Computed formation energy, band gap and lattice parameter a for a set of crystals with the fluorite structure that contain oxygen

Listed below are 7 crystals with the fluorite structure that contain oxygen, each with its formation energy, band gap and lattice parameter a as calculated with PBE in VASP.

```
crystal  formation energy (eV/atom)  band gap (eV)  a (Å)
SiO2                         −1.540            1.7  4.583
MnO2                         −1.249            0.0  4.777
TiO2                         −2.771            1.1  4.835
GeO2                         −0.950            0.0  4.835
MoO2                         −1.678            0.5  4.955
ZrO2                         −3.389            3.3  5.118
SnO2                         −1.396            0.0  5.148
```

Crystals with a higher formation energy mostly have a smaller band gap. For SiO2, the formation energy of −1.540 eV/atom exceeds the −2.771 eV/atom of TiO2, yet its band gap is larger, 1.7 eV against 1.1 eV, contrary to the trend.